## Mean nearest-neighbour distance and surface energy of films with (10-10) faces that contain silver

Here are 8 films with (10-10) faces that contain silver. For each one the table gives the mean nearest-neighbour distance and surface energy. These are calculated values, from EAM runs in LAMMPS.

| crystal | crystal structure | film | mean nearest-neighbour distance (Å) | surface energy (J/m²) |
|---|---|---|---|---|
| NiCu2Ag(10-10) | P-3m1 | 9.2 Å | 2.5355 | 1.168 |
| CoAg(10-10) | NiAs type | 9.2 Å | 2.5587 | 1.016 |
| Ag2Pd7(10-10) | P-31m | 8.3 Å | 2.6875 | 1.531 |
| Ag2Au7(10-10) | P-31m | 8.6 Å | 2.7483 | 1.066 |
| AlAg(10-10) | P-3m1 | 7.7 Å | 2.8125 | 0.972 |
| Cu2Ag(10-10) | P-3m1 | 7.0 Å | 2.5431 | 1.142 |
| AgAu(10-10) | R-3m | 4.2 Å | 2.7295 | 1.101 |
| Ag(10-10) | hcp | 12.3 Å | 2.8642 | 0.659 |

The mean nearest-neighbour distance ranges from 2.5355 Å for NiCu2Ag(10-10) to 2.8642 Å for Ag(10-10). On the whole, a crystal with a higher surface energy has a smaller mean nearest-neighbour distance. This is a tendency, not a law. Compare Ag2Pd7(10-10) and Cu2Ag(10-10). Ag2Pd7(10-10) has the higher surface energy, 1.531 J/m² against 1.142 J/m². But its mean nearest-neighbour distance, 2.6875 Å, is larger than the 2.5431 Å of Cu2Ag(10-10). Likewise, compare AgAu(10-10) with CoAg(10-10). With 1.101 J/m², AgAu(10-10) has the higher surface energy, while CoAg(10-10) has 1.016 J/m². Still, the mean nearest-neighbour distance of AgAu(10-10) is larger: 2.7295 Å, whereas CoAg(10-10) has 2.5587 Å.